The table lists the transverse speed of sound, Poisson's ratio and density of 8 crystals that contain gallium, calculated with PBE+D3 in CP2K.

| crystal | structure | transverse speed of sound (km/s) | Poisson's ratio | density (g/cm³) |
|---|---|---|---|---|
| GaAs | zinc blende | 2.81 | 0.24 | 5.1 |
| Al2Ga3Sb3N2 | Imm2 | 2.67 | 0.28 | 5.3 |
| GaAgSe2 | I-42d | 1.71 | 0.37 | 5.6 |
| GaN | rock salt | 4.56 | 0.22 | 7.2 |
| Al2Ga3Sb3P2 | Imm2 | 2.86 | 0.24 | 4.4 |
| Ga4Sb3P | P-43m | 2.57 | 0.23 | 5.1 |
| GaP | zinc blende | 3.53 | 0.24 | 4.1 |
| AlGaIn2S6 | R3 | 2.46 | 0.35 | 4.3 |

The density is highest for GaN, at 7.2 g/cm³, and lowest for GaP, at 4.1 g/cm³. The values show no systematic dependence of the density on the Poisson's ratio. Averaged over the 3 crystals that contain phosphorus, the density is 4.5 g/cm³. Over the other crystals it is 5.5 g/cm³.